The band gap and effective electron mass of sheets that contain antimony

For 8 sheets that contain antimony, the table gives the band gap and effective electron mass as calculated with PBEsol in Quantum ESPRESSO.

| crystal | band gap (eV) | electron mass (mₑ) |
|---|---|---|
| HgSbSe3 | 0.551 | 0.13 |
| Hg2Sb2Se5S | 0.667 | 0.15 |
| In2SbF | 0.667 | 0.04 |
| In2SbCl | 0.965 | 0.27 |
| HgSbSeS2 | 1.011 | 0.30 |
| In2SbI | 1.069 | 0.09 |
| In2SbBr | 1.087 | 0.44 |
| HgSbS3 | 1.228 | 0.35 |

The band gap of HgSbS3, 1.228 eV, is the largest in the table, and that of HgSbSe3, 0.551 eV, is the smallest. As a tendency, crystals whose band gap is larger also have a larger effective electron mass.

A counterexample is In2SbI, whose band gap of 1.069 eV is larger than the 0.667 eV of Hg2Sb2Se5S, while its effective electron mass, 0.09 mₑ, is smaller than the 0.15 mₑ found for Hg2Sb2Se5S. The mean band gap is 0.743 eV for the 3 crystals that contain selenium and 1.003 eV for all others. Although the band gap of In2SbI (1.069 eV) is close to that of In2SbBr (1.087 eV), their effective electron mass differs clearly: 0.09 mₑ against 0.44 mₑ.